Table of formation energy and lattice parameter a for crystals with the Heusler structure that contain germanium

PBE calculations in GPAW 26.7.0 supplied the formation energy and lattice parameter a of the 10 crystals with the Heusler structure that contain germanium in the following table.

```json
[
  {"crystal": "Ni2RuGe", "formation energy (eV/atom)": 0.093, "a (Å)": 5.8483},
  {"crystal": "AlNi2Ge", "formation energy (eV/atom)": -0.370, "a (Å)": 5.8283},
  {"crystal": "Ru2SiGe", "formation energy (eV/atom)": -0.397, "a (Å)": 5.9780},
  {"crystal": "InCo2Ge", "formation energy (eV/atom)": 0.112, "a (Å)": 6.0656},
  {"crystal": "InNi2Ge", "formation energy (eV/atom)": -0.041, "a (Å)": 6.1336},
  {"crystal": "LiAg2Ge", "formation energy (eV/atom)": -0.166, "a (Å)": 6.4341},
  {"crystal": "MnFe2Ge", "formation energy (eV/atom)": -0.099, "a (Å)": 5.7026},
  {"crystal": "ZnCo2Ge", "formation energy (eV/atom)": -0.120, "a (Å)": 5.7450},
  {"crystal": "FeCo2Ge", "formation energy (eV/atom)": -0.156, "a (Å)": 5.7446},
  {"crystal": "MnRh2Ge", "formation energy (eV/atom)": -0.405, "a (Å)": 6.0892}
]
```

Between formation energy and lattice parameter a the table reveals no consistent trend. No crystal in the table exceeds InCo2Ge in formation energy (0.112 eV/atom), and none falls below MnRh2Ge (−0.405 eV/atom).